Tabulated minimum direct gaps of crystals that contain arsenic

Calculations with HSE06@PBE, carried out in GPAW 26.7.0, provide the minimum direct gaps of the 11 crystals that contain arsenic listed below. Prior to these calculations, all structures were relaxed with PBEsol. The mean atomic mass is included for reference. It is determined by the formula, not by the calculations.

| crystal | structure | minimum direct gap (eV) | mean atomic mass (u) |
|---|---|---|---|
| Al3Ga3As2N4 | Cm | 2.9 | 41.3 |
| Al3AsP2 | Cc | 2.4 | 36.3 |
| Al8SbAs7 | Pmm2 | 1.7 | 53.9 |
| AlGa5As4P2 | R3 | 1.6 | 61.4 |
| B2SbAs | P-4m2 | 1.5 | 54.6 |
| Sr3AsN | Pm-3m | 1.4 | 70.4 |
| AlGa5As6 | R3 | 1.4 | 68.8 |
| AlInAs2 | Pmn2_1 | 1.4 | 72.9 |
| Zn2AsI | R3m | 1.2 | 83.1 |
| Ba5As3H | P6_3/mcm | 1.1 | 101.4 |
| In6AsP5 | P3m1 | 1.0 | 76.6 |

The largest minimum direct gap in the table belongs to Al3Ga3As2N4 (2.9 eV). The smallest belongs to In6AsP5 (1.0 eV). In general, crystals with a larger minimum direct gap have a lower mean atomic mass, although the relation is not strict. One exception is Al3Ga3As2N4, compared with Al3AsP2. Although the minimum direct gap of Al3Ga3As2N4 is larger (2.9 eV against 2.4 eV), its mean atomic mass (41.3 u) is higher than that of Al3AsP2 (36.3 u). The 6 crystals that contain aluminium have a mean minimum direct gap of 1.9 eV, compared with 1.2 eV for the remaining crystals.